This table collects 10 crystals that contain oxygen. Their Poisson's ratio, Young's modulus, density and formation energy were calculated with SevenNet 0.13.0 at the SevenNet-0+D3(BJ) level.

```
crystal      structure  Poisson's ratio  Young's modulus (GPa)  density (g/cm³)  formation energy (eV/atom)
LaScSb2O6          R3m             0.40                   36.5             4.86                     -2.4152
Ti2SiSnO8         Cmm2             0.29                  273.8             4.98                     -2.6151
Sr2ZrTiO6         Amm2             0.35                  121.2             5.03                     -3.2749
Sr4ZrTi3O12      Im-3m             0.26                  249.0             5.10                     -3.2721
ScTaSiGeO8       I-4m2             0.32                  230.3             5.75                     -2.7228
YIn2Cu3O6         C2/m             0.42                   60.5             5.82                     -1.5642
GeSnO4            Pmmm             0.30                  245.4             6.39                     -1.7112
YScTa2O8            P2             0.33                  137.6             6.99                     -3.3043
Ba3HfSn2O9      P4/mmm             0.25                  225.4             7.43                     -2.7531
LiTa2CuO6          R-3             0.33                  190.5             8.03                     -2.4087
```

If you sort by Poisson's ratio, YIn2Cu3O6 comes out on top with 0.42, while Ba3HfSn2O9 sits at the bottom with 0.25. The Poisson's ratio mostly runs against the Young's modulus: when the Young's modulus is higher, the Poisson's ratio is usually lower.

One exception is Ti2SiSnO8. Its Young's modulus is higher than that of Ba3HfSn2O9 (273.8 GPa against 225.4 GPa), yet its Poisson's ratio is higher (0.29 against 0.25). Averaged over the 3 crystals that contain tin, the Poisson's ratio is 0.28. For the remaining crystals it is 0.34.

The calculations do not tell us which of these crystals can be made, and a few of them have only been studied on paper.